Using LDA in the unnamed plane-wave code, the density and volume per atom were calculated for 13 crystals of three elements, and these values make up the table below. It should be said that the mean atomic mass does not come from the calculations but simply from the formula of each crystal.

```json
[
  {"crystal": "BaTiO3", "structure": "cubic perovskite", "mean atomic mass (u)": 46.64, "density (g/cm³)": 6.4, "volume per atom (Å³)": 12.18},
  {"crystal": "GaAl3N4", "structure": "Pm", "mean atomic mass (u)": 25.84, "density (g/cm³)": 4.1, "volume per atom (Å³)": 10.43},
  {"crystal": "CaZn2Sb2", "structure": "P-3m1", "mean atomic mass (u)": 82.87, "density (g/cm³)": 5.8, "volume per atom (Å³)": 23.78},
  {"crystal": "B2SbN", "structure": "P-6m2", "mean atomic mass (u)": 39.35, "density (g/cm³)": 4.0, "volume per atom (Å³)": 16.42},
  {"crystal": "GaCuSe2", "structure": "chalcopyrite", "mean atomic mass (u)": 72.80, "density (g/cm³)": 5.8, "volume per atom (Å³)": 20.79},
  {"crystal": "Cr2AlC", "structure": "P6_3/mmc", "mean atomic mass (u)": 35.75, "density (g/cm³)": 5.6, "volume per atom (Å³)": 10.52},
  {"crystal": "RbCaH3", "structure": "cubic perovskite", "mean atomic mass (u)": 25.71, "density (g/cm³)": 2.5, "volume per atom (Å³)": 17.01},
  {"crystal": "Nb4GaSe8", "structure": "F-43m", "mean atomic mass (u)": 82.55, "density (g/cm³)": 6.6, "volume per atom (Å³)": 20.89},
  {"crystal": "GaInN2", "structure": "P3m1", "mean atomic mass (u)": 53.14, "density (g/cm³)": 6.8, "volume per atom (Å³)": 13.02},
  {"crystal": "LiNO3", "structure": "R-3c", "mean atomic mass (u)": 13.79, "density (g/cm³)": 2.6, "volume per atom (Å³)": 8.71},
  {"crystal": "Al2SiO5", "structure": "Pnnm", "mean atomic mass (u)": 20.26, "density (g/cm³)": 3.2, "volume per atom (Å³)": 10.46},
  {"crystal": "YOs2Si2", "structure": "I4/mmm", "mean atomic mass (u)": 105.11, "density (g/cm³)": 10.8, "volume per atom (Å³)": 16.11},
  {"crystal": "ScAl7N8", "structure": "P3m1", "mean atomic mass (u)": 21.62, "density (g/cm³)": 3.4, "volume per atom (Å³)": 10.62}
]
```

The two ends of the range of volume per atom are CaZn2Sb2, with the largest volume per atom of 23.78 Å³, and LiNO3, with the smallest volume per atom of 8.71 Å³. In most cases, the crystals with a higher mean atomic mass are also the ones whose volume per atom is larger, so the two properties tend to rise together. An example that breaks the trend is BaTiO3, whose mean atomic mass of 46.64 u is higher than the 25.71 u of RbCaH3, but whose volume per atom of 12.18 Å³ is smaller than the 17.01 Å³ of RbCaH3. The crystals YOs2Si2 and GaCuSe2 break the pattern as well, since YOs2Si2 combines the higher mean atomic mass of the two (105.11 u vs. 72.80 u) with a smaller volume per atom (16.11 Å³ vs. 20.79 Å³).